Calculations with WC in FLEUR MaX-R8.1 yield the density of states near the Fermi level and Fermi velocity of the 7 crystals with the antifluorite structure in the table. All structures used here had previously been relaxed with PBEsol. The mean atomic mass comes from the formula, not from the calculations.

| crystal | DOS within 0.2 eV of the Fermi level (states/eV per atom) | mean atomic mass (u) | mean Fermi velocity (×10⁵ m/s) |
|---|---|---|---|
| Ta2Ni | 1.2 | 140 | 3.19 |
| In2Bi | 0.7 | 146 | 5.69 |
| Mg2Sb | 0.7 | 57 | 7.69 |
| In2Pt | 0.4 | 142 | 11.31 |
| In2Au | 0.3 | 142 | 11.58 |
| Ir2Sb | 0.3 | 169 | 9.92 |
| Ir2P | 0.3 | 138 | 9.90 |

On the whole, the Fermi velocity falls as the density of states near the Fermi level rises, though not in every case. An exception is In2Pt: its density of states near the Fermi level is higher than that of Ir2P (0.4 states/eV per atom against 0.3 states/eV per atom), yet its Fermi velocity is higher (11.31 ×10⁵ m/s against 9.90 ×10⁵ m/s). No crystal in the table exceeds the Fermi velocity of In2Au (11.58 ×10⁵ m/s), and none falls below that of Ta2Ni (3.19 ×10⁵ m/s).